## The distance to the site's neighbours, maximum gap near the Fermi level and change in volume per atom of point defects in crystals that contain sulfur

Below, the distance to the site's neighbours, maximum gap near the Fermi level and change in volume per atom of 7 point defects in crystals that contain sulfur are shown. These values were obtained from r2SCAN+D3(BJ) calculations in VASP.

| crystal | crystal structure | defect | mean distance to neighbours (Å) | max. gap near the Fermi level (eV) | change in volume (%) |
|---|---|---|---|---|---|
| GaS | P6_3/mmc | 6.25% C | 1.9853 | 0.422 | -2.45 |
| Hf2TiS6 | P-3m1 | 12.5% In | 2.5908 | 0.422 | -0.48 |
| Sn2Se3S | Pc | 12.5% Sb | 2.7151 | 0.439 | -0.04 |
| W2SeS3 | P3m1 | 12.5% Ta | 2.4870 | 0.512 | 0.57 |
| W2Se3S | P3m1 | P-doped, cell of 24 atoms | 2.4112 | 0.632 | -0.61 |
| WMo3S8 | Imm2 | Cr-doped, cell of 24 atoms | 2.3275 | 0.734 | -1.11 |
| ZrHf4S10 | C2/m | 5% As | 2.6779 | 0.822 | -0.55 |

In this table, no clear relation is seen between maximum gap near the Fermi level and distance to the site's neighbours.